For each of 9 crystals that contain lithium, the table shows the effective hole mass, band gap and effective electron mass. These are calculated values (LAK, VASP).

| crystal | hole mass (mₑ) | band gap (eV) | electron mass (mₑ) |
|---|---|---|---|
| LiNbO3 (R3c) | 1.9 | 3.9 | 1.31 |
| Li4ZrTiSi2O10 (P4mm) | 1.6 | 3.7 | 2.48 |
| Li5PS4Cl2 (Amm2) | 1.6 | 3.4 | 1.16 |
| LiGaO2 (P4/mmm) | 1.3 | 1.9 | 0.21 |
| Li2VCuS4 (P-42m) | 1.8 | 1.5 | 2.26 |
| Li2WSnO6 (R3) | 2.6 | 3.3 | 0.91 |
| Li2GeTeO6 (R3) | 2.1 | 2.8 | 0.52 |
| LiBrO3 (R3m) | 1.0 | 4.2 | 0.75 |
| Li3SbS4 (I-43m) | 0.9 | 2.7 | 1.35 |

There is no obvious link between the band gap and the effective electron mass here.